For 10 crystals of three elements I calculated volume per atom and density with PBE. The runs were done in VASP 6.6.1, and the results are in the table. Unlike the other columns, mean atomic mass follows from the formula and was not calculated.

```
crystal                     mean atomic mass (u)  volume per atom (Å³)  density (g/cm³)
Na3ZrB (Pm-3m)                              34.2                  24.9              2.3
NaSnCl3 (cubic perovskite)                  49.6                  34.4              2.4
MgZnS (Pmmn)                                40.6                  21.1              3.2
Al2P3Te (P6/mmm)                            45.7                  19.0              4.0
AlBAs2 (I-42d)                              46.9                  18.3              4.3
Mg3BiSb (Pm-3m)                             80.7                  30.4              4.4
SiSbSe (P3m1)                               76.3                  22.7              5.6
In2CdO2 (Ibam)                              74.8                  20.1              6.2
Zn2Sn5N (P-3m1)                             92.3                  21.9              7.0
Hf3TiO3 (R-3m)                              90.2                  12.7             11.8
```

Of all entries, Hf3TiO3 has the highest density, at 11.8 g/cm³. Na3ZrB has the lowest, at 2.3 g/cm³. Sorting by density roughly sorts by mean atomic mass as well, with a higher density usually meaning a higher mean atomic mass. The tendency breaks for Al2P3Te and NaSnCl3. Although the density of Al2P3Te (4.0 g/cm³) is higher than that of NaSnCl3 (2.4 g/cm³), the mean atomic mass of Al2P3Te (45.7 u) is lower than that of NaSnCl3 (49.6 u). NaSnCl3 is less dense than Al2P3Te because its atoms take up more room, 34.4 Å³ against 19.0 Å³. Its atoms are heavier, but density is mean atomic mass over volume per atom, and here the volume ratio is the bigger factor.